# Calculated elastic constant C44, shear modulus and elastic constant C12 of crystals of two elements

For 16 crystals of two elements, the table shows the elastic constant C44, shear modulus and elastic constant C12. These were obtained from PET-OMat-S calculations in UPET.

| crystal | C44 (GPa) | shear modulus (GPa) | C12 (GPa) |
|---|---|---|---|
| PtSn2 (fluorite) | 1 | 5 | 81 |
| SnO2 (fluorite) | 5 | 44 | 46 |
| SnSe2 (I-42d) | 11 | 6 | -1 |
| InTe (rock salt) | 18 | 19 | 34 |
| BaSn2 (P-3m1) | 24 | 16 | 23 |
| SnAs (rock salt) | 24 | 39 | 17 |
| HfAg3 (P6_3/mmc) | 30 | 30 | 88 |
| La2O3 (P-4m2) | 37 | 45 | 69 |
| YMg (CsCl type) | 40 | 22 | 34 |
| NiMo2 (I4/mmm) | 40 | 49 | 226 |
| Ge4Sn (I-4m2) | 43 | 34 | 17 |
| Zr10Ge7 (P-31m) | 57 | 66 | 77 |
| AlPt (CsCl type) | 73 | 31 | 177 |
| CoNi2 (P-3m1) | 83 | 98 | 130 |
| AlRu (CsCl type) | 124 | 96 | 151 |
| BeO (rock salt) | 248 | 109 | 193 |

The shear modulus ranges from 5 GPa for PtSn2 to 109 GPa for BeO. Most crystals with a higher shear modulus also have a higher elastic constant C44. The rule is not strict. SnO2 and YMg go against this tendency. The shear modulus of SnO2 is higher, 44 GPa against 22 GPa. Yet its elastic constant C44 is lower, 5 GPa against 40 GPa.